**Results for crystals that contain tin: Debye temperature, volume per atom and maximum zone-centre phonon frequency without LO shift**

All values below come from MACE-MPA-0 calculations in MACE 0.3.16 and give the Debye temperature, volume per atom and maximum zone-centre phonon frequency without LO shift of 11 crystals that contain tin.

```
crystal,structure,elastic Debye temperature (K),volume per atom (Å³),"max. phonon at Γ, no LO shift (cm⁻¹)"
Al2Ga2SnO8,C2/m,565,11.563,782.55
Zn2SiSnN4,Pc,528,12.265,770.67
WSnO5,C2,428,12.424,891.62
Si3Ge2SnC2,Cm,351,16.190,626.29
ScTaSn2O6,Amm2,301,14.504,666.60
ZnSnAsP,R3m,245,24.909,314.62
ScPdSn,half-Heusler,241,22.334,175.39
In3Pd8Sn,P-6m2,198,17.293,183.93
GeSn7,Cm,174,33.943,181.65
GeSnTeSe,R3m,167,28.625,167.61
HfPtSn2Se8,C2/m,161,26.902,194.07
```

Crystals with a larger volume per atom tend to have a lower maximum zone-centre phonon frequency without LO shift. Not every pair follows the rule. The volume per atom of ZnSnAsP is larger than that of In3Pd8Sn, 24.909 Å³ against 17.293 Å³, yet its maximum zone-centre phonon frequency without LO shift, 314.62 cm⁻¹, is higher than that of In3Pd8Sn, 183.93 cm⁻¹.